# Band gap and electron affinity of single layers that contain chlorine: calculated values

The table below gives the band gap and electron affinity of 7 single layers that contain chlorine, calculated with PBEsol in VASP.

```json
[
  {"crystal": "MgNiBr3Cl", "band gap (eV)": 0.806, "electron affinity (eV)": 5.358},
  {"crystal": "CdGeBr2Cl4", "band gap (eV)": 2.234, "electron affinity (eV)": 5.088},
  {"crystal": "TiRuCl6", "band gap (eV)": 0.886, "electron affinity (eV)": 5.008},
  {"crystal": "GeCl2", "band gap (eV)": 2.539, "electron affinity (eV)": 4.301},
  {"crystal": "MgCdI3Cl", "band gap (eV)": 2.105, "electron affinity (eV)": 4.055},
  {"crystal": "LuCl3", "band gap (eV)": 5.333, "electron affinity (eV)": 2.943},
  {"crystal": "CaHCl", "band gap (eV)": 3.756, "electron affinity (eV)": 2.606}
]
```

There is a general tendency for the band gap to be smaller where the electron affinity is larger. This does not hold for CdGeBr2Cl4 and TiRuCl6. The electron affinity of CdGeBr2Cl4 is larger, at 5.088 eV against 5.008 eV, but its band gap is larger, at 2.234 eV against 0.886 eV. The band gap is largest for LuCl3 and smallest for MgNiBr3Cl, at 5.333 eV and 0.806 eV.